For this screening we calculated the formation energy and maximum atomic spin moment of 14 crystals of space group Cm using PBE as implemented in VASP, and the results are collected in the table.

| crystal | formation energy (eV/atom) | max. spin moment of an atom (μB) |
|---|---|---|
| VOs6B3 | −0.090 | 0.00 |
| Mg17Zn11Ni | −0.087 | 0.00 |
| Co5Ru3Si8 | −0.520 | 0.24 |
| Ti2Nb3VN6 | −1.254 | 0.42 |
| ZnNiSeS | −0.388 | 0.69 |
| Fe3NiP4 | −0.363 | 0.80 |
| Ce2TaPO8 | −2.784 | 0.91 |
| Ga2Co3Sn2 | −0.069 | 0.96 |
| MgCoGe2N4 | 0.148 | 1.85 |
| Fe2Rh11OsC6 | 0.314 | 1.94 |
| NaCo5O3F5 | −1.334 | 2.64 |
| MgFeSe2 | −0.581 | 3.38 |
| MnGeSb2TeSe4 | −0.201 | 4.24 |
| GdYIn2O6 | −2.468 | 6.77 |

The mean maximum atomic spin moment is 3.44 μB among the 3 crystals that contain oxygen and 1.32 μB among the rest. There is no clear link between the maximum atomic spin moment and the formation energy in these results.